**Crystals of space group P6_3/mmc compared by band gaps**

Calculations with r2SCAN in GPAW 26.7.0 gave the band gaps of the 9 crystals of space group P6_3/mmc in this table. Before these calculations, the crystal structures were relaxed with PBEsol. The mean atomic mass needs no calculation of the crystal. The formula gives it.

| crystal | band gap (eV) | mean atomic mass (u) |
|---|---|---|
| C | 3.55 | 12 |
| LiS | 1.36 | 20 |
| Na3P | 0.99 | 25 |
| Al | 0.00 | 27 |
| Na3As | 0.68 | 36 |
| Na3Sb | 1.02 | 48 |
| SiSb | 0.00 | 75 |
| WMoC2 | 0.00 | 76 |
| Au | 0.00 | 197 |

Crystals with a higher mean atomic mass mostly have a smaller band gap. The tendency does not hold for Na3Sb against Al. With a mean atomic mass of 48 u against 27 u, Na3Sb still has a band gap of 1.02 eV, which is larger than the 0.00 eV of Al.